**Minimum direct gap, mean nearest-neighbour distance and electron affinity for a set of sheets that contain iodine**

We calculated the minimum direct gap, mean nearest-neighbour distance and electron affinity of 6 sheets that contain iodine with PBEsol. The runs were done in ABINIT. The table shows the results.

```
crystal  minimum direct gap (eV)  mean nearest-neighbour distance (Å)  electron affinity (eV)
SnI2                         2.4                                3.165                    3.87
PbI2                         2.8                                3.216                    3.87
CdI2                         2.7                                2.974                    3.84
GeI2                         2.5                                2.980                    3.74
CaI2                         4.4                                3.107                    2.92
InI                          1.9                                3.169                    2.80
```

- The largest value of the mean nearest-neighbour distance is 3.216 Å, for PbI2. The smallest is 2.974 Å, for CdI2.
- Knowing the mean nearest-neighbour distance does not help to predict the electron affinity in this set.
- The mean nearest-neighbour distance of SnI2 is 3.165 Å, that of InI is 3.169 Å. These are almost equal. The electron affinity, however, is 3.87 eV for SnI2 and 2.80 eV for InI.